**Overview of density, band gap and mean nearest-neighbour distance in crystals of space group C2/m that contain sulfur**

This page collects the density, band gap and mean nearest-neighbour distance of 13 crystals of space group C2/m that contain sulfur, as calculated with r2SCAN in VASP. The mean atomic mass depends only on the formula, so it is not an outcome of the calculations.

```
crystal      density (g/cm³)  mean atomic mass (u)  band gap (eV)  mean nearest-neighbour distance (Å)
Hg4Te2SeS                9.5                   146           0.00                                 2.87
W5S8                     8.7                    90           0.00                                 2.39
Pb6SeS5                  7.6                   124           0.68                                 2.98
CdBiS2I                  6.2                   102           1.90                                 2.68
Sn6Te3Se2S               6.1                   107           0.00                                 3.03
ZrHfW2S8                 6.1                    74           0.00                                 2.45
HfTiPt2S8                5.9                    73           0.49                                 2.42
Mg3Zn2Hg3S8              5.3                    66           1.88                                 2.40
TiSn3Te4S4               5.2                    87           0.00                                 2.65
K2Ag4S3                  4.9                    67           0.37                                 2.68
ZrHfNb2S8                4.6                    59           0.00                                 2.49
MnSbS2Br                 4.5                    64           1.21                                 2.55
AgPS3                    3.5                    47           1.58                                 2.15
```

Sn6Te3Se2S has the largest mean nearest-neighbour distance in the table, at 3.03 Å, while AgPS3 has the smallest mean nearest-neighbour distance, at 2.15 Å. Crystals with a larger mean nearest-neighbour distance mostly show a higher mean atomic mass as well, with some exceptions. One exception is MnSbS2Br against W5S8: MnSbS2Br has the larger mean nearest-neighbour distance (2.55 Å against 2.39 Å), yet its mean atomic mass is lower, at 64 u compared with 90 u.